**Crystals of space group Pm: maximum zone-centre phonon frequency without LO shift, transverse speed of sound and shear modulus**

For this exercise I calculated the maximum zone-centre phonon frequency without LO shift, transverse speed of sound and shear modulus of 8 crystals of space group Pm with MACE-MPA-0, running MACE 0.3.16, and collected the results in the table below.

| crystal | max. phonon at Γ, no LO shift (cm⁻¹) | transverse speed of sound (km/s) | shear modulus (GPa) |
|---|---|---|---|
| V3CoNi3Si | 319 | 2.5 | 47.0 |
| Mg2ZnCdS4 | 327 | 2.5 | 20.0 |
| ZrHfSi2 | 354 | 3.6 | 103.5 |
| ZrTi2PtSi4 | 380 | 2.8 | 52.7 |
| Pt7IrSi8 | 384 | 2.4 | 72.0 |
| Ti7IrSi8 | 388 | 3.7 | 73.3 |
| Ti7CoSi8 | 408 | 4.2 | 77.7 |
| Mg3Cu5O8 | 528 | 2.3 | 23.0 |

Crystals with a higher shear modulus mostly have a higher transverse speed of sound as well. Compare Pt7IrSi8 with V3CoNi3Si: with shear modulus values of 72.0 GPa and 47.0 GPa, the shear modulus of Pt7IrSi8 is higher. Its transverse speed of sound, however, is lower, at 2.4 km/s against 2.5 km/s.

No crystal in the table has a shear modulus above that of ZrHfSi2 (103.5 GPa) or below that of Mg2ZnCdS4 (20.0 GPa). I find Pt7IrSi8 and Ti7IrSi8 nearly matched in shear modulus (72.0 GPa, 73.3 GPa), while their transverse speed of sound values (2.4 km/s, 3.7 km/s) are clearly different.